Values of minimum direct gaps for crystals of three elements

This table lists the minimum direct gaps of 13 crystals of three elements, calculated with WC in Quantum ESPRESSO 7.5. The crystal structures were relaxed with PBEsol before these calculations. The mean atomic mass isn't a calculated result. It follows directly from the formula.

```
crystal,mean atomic mass (u),minimum direct gap (eV)
ZrHfO4 (I4_1/a),55.62,4.265
Zr4GeO10 (I4/mmm),39.83,0.520
Y2Si2O7 (C2/m),31.45,4.852
CaLa2S4 (I-42d),63.73,2.022
La2MoO6 (P-31m),52.20,1.743
NaTaO3 (Pnma),50.39,2.686
MgZn3O4 (P3m1),35.56,1.086
TiGeO4 (Cmmm),30.75,1.262
Sc3Al2N5 (C2/m),25.89,1.462
NbAlO4 (P2_1),30.65,2.713
LaFeO3 (R-3c),48.55,0.609
CuBiO2 (P2_1/m),76.13,1.136
YNbO4 (P2/c),40.97,3.735
```

The minimum direct gap ranges from 0.520 eV for Zr4GeO10 up to 4.852 eV for Y2Si2O7. Knowing the minimum direct gap of a crystal here doesn't tell you much about its mean atomic mass.